### Calculated density of states near the Fermi level, band gap, surface energy and work function of films that contain hydrogen

Here are the calculated density of states near the Fermi level, band gap, surface energy and work function of 11 films that contain hydrogen. Method: PBE, run in GPAW 26.7.0.

| crystal | crystal structure | film | DOS within 0.2 eV of the Fermi level (states/eV per atom) | band gap (eV) | surface energy (J/m²) | work function (eV) |
|---|---|---|---|---|---|---|
| Sr2CoH6(111) | Fm-3m | 4.3 Å | 0.430 | 0.0 | 0.5 | 1.34 |
| ZrCoH3(100) | Cmcm | 7.1 Å | 0.427 | 0.0 | 1.7 | 3.73 |
| LuH2(111) | fluorite | 8.7 Å | 0.140 | 0.0 | 0.9 | 3.03 |
| Ni2H(11-20) | R-3m | 3.8 Å | 1.033 | 0.0 | 2.0 | 4.33 |
| HfTiH4(11-20) | R-3m | 9.9 Å | 0.468 | 0.0 | 1.6 | 3.08 |
| LiAgH3(11-20) | R3c | 7.5 Å | 0.084 | 0.0 | 0.2 | 4.38 |
| TiMoHN(11-20) | R3m | 8.9 Å | 0.670 | 0.0 | 2.3 | 3.54 |
| ZrHfH4(010) | C2/m | 7.0 Å | 0.365 | 0.0 | 1.8 | 2.94 |
| AlCuH4(100) | Cmmm | 8.8 Å | 0.101 | 0.0 | 0.9 | 4.20 |
| TiH2(101) | I4/mmm | 7.6 Å | 0.571 | 0.0 | 1.3 | 4.12 |
| VMoH(010) | Cm | 7.9 Å | 0.637 | 0.0 | 2.6 | 3.96 |

In most cases, the crystal with the higher density of states near the Fermi level also has the higher surface energy. TiH2(101) and ZrHfH4(010) break the trend. With 0.571 states/eV per atom, the density of states near the Fermi level of TiH2(101) is higher than the 0.365 states/eV per atom of ZrHfH4(010). The surface energy of TiH2(101) is lower, though: 1.3 J/m² against 1.8 J/m². In surface energy, LiAgH3(11-20) sits at the bottom with 0.2 J/m². VMoH(010) sits at the top with 2.6 J/m². The density of states near the Fermi level of Sr2CoH6(111) is 0.430 states/eV per atom, close to the 0.427 states/eV per atom of ZrCoH3(100). Yet the surface energy is 0.5 J/m² for Sr2CoH6(111) and 1.7 J/m² for ZrCoH3(100).